# Computed maximum shift of a host atom, gap between filled and empty levels and outward shift of the neighbours for point defects in crystals that contain selenium

Listed below are the maximum shift of a host atom, gap between filled and empty levels and outward shift of the neighbours of 9 point defects in crystals that contain selenium. All values were calculated with PBE+D3(BJ) in VASP 6.6.1.

```
crystal       crystal structure                                                       defect  max. shift of a host atom (Å)  gap between filled and empty levels (eV)  mean outward shift of neighbours (Å)
Bi2Sb2Te3Se3                R3m  Te-on-Bi antisite (next to 3 Se and 3 Te), cell of 30 atoms                           0.16                                     0.000                                -0.020
ScSb3Te4Se2                 R3m            Te-on-Sb antisite (site 2 of 3), cell of 30 atoms                           0.04                                     0.000                                 0.013
Sb6Te8Se                     Cm                   Sb vacancy (site 1 of 6), cell of 29 atoms                           0.24                                     0.000                                -0.056
Mo4TeSe4S3                   Cm                   Se vacancy (site 4 of 4), cell of 23 atoms                           0.05                                     0.087                                -0.038
GaIn3Se2S2                 P3m1             S-on-Se antisite (site 2 of 2), cell of 32 atoms                           0.03                                     0.529                                -0.024
W3MoSe6S2                  P3m1             Mo-on-W antisite (site 3 of 3), cell of 36 atoms                           0.01                                     0.606                                -0.002
WMo3Se3S5                  P3m1             W-on-Mo antisite (site 3 of 3), cell of 36 atoms                           0.01                                     0.609                                 0.003
WMoSe4                    P-3m1                   Se vacancy (site 2 of 4), cell of 35 atoms                           0.09                                     0.698                                -0.079
WMoSe2S2                     Cm    W-on-Mo antisite (next to 5 S and 1 Se), cell of 24 atoms                           0.01                                     0.737                                 0.001
```

The mean maximum shift of a host atom is 0.15 Å for the 3 crystals that contain antimony and 0.03 Å for the others. Crystals with a larger maximum shift of a host atom tend to have a smaller outward shift of the neighbours. One exception is the Te-on-Sb antisite in ScSb3Te4Se2, whose maximum shift of a host atom (0.04 Å) is larger than that of the Mo-on-W antisite in W3MoSe6S2 (0.01 Å) while its outward shift of the neighbours (0.013 Å) is larger than that of the Mo-on-W antisite in W3MoSe6S2 (-0.002 Å).